# Exercise: formation energy, Young's modulus and Debye temperature for crystals of space group Imm2

We look at 14 crystals of space group Imm2. The table gives their formation energy, Young's modulus and Debye temperature. The values were calculated in UPET with PET-OMat-S.

```
crystal      formation energy (eV/atom)  Young's modulus (GPa)  elastic Debye temperature (K)
MgCd2Se2S                         -0.86                  43.81                          212.7
GaIn4SbAs4                        -0.22                  65.52                          235.8
In2BSbAs2                          0.03                  82.06                          271.9
NiPdRuSi6                         -0.32                  64.68                          281.9
Ga2InSbP2                         -0.22                  76.78                          283.3
Ge2Sn5C3                           0.61                 107.97                          316.9
Li3CoNi5Ge3                       -0.35                  99.00                          333.7
Ga5As4N                           -0.24                 104.49                          338.7
Mg7SeS6                           -1.39                  50.42                          339.2
Ga3As2P                           -0.36                 101.44                          342.7
NiPtW                             -0.24                 286.52                          346.3
Al2GaAsN2                         -0.70                 182.75                          554.0
W7MoN8                            -0.30                 512.87                          557.1
Ta2Mo2Si7Ge                       -0.38                 334.65                          568.2
```

As a rule, the Young's modulus is higher in the crystals whose Debye temperature is higher. The rule is not strict. Mg7SeS6 has a higher Debye temperature than In2BSbAs2 (339.2 K against 271.9 K). Yet its Young's modulus is lower: 50.42 GPa against 82.06 GPa. Compare Al2GaAsN2 with W7MoN8. The Debye temperature is almost equal, 554.0 K and 557.1 K. But the Young's modulus is 182.75 GPa for Al2GaAsN2 and 512.87 GPa for W7MoN8.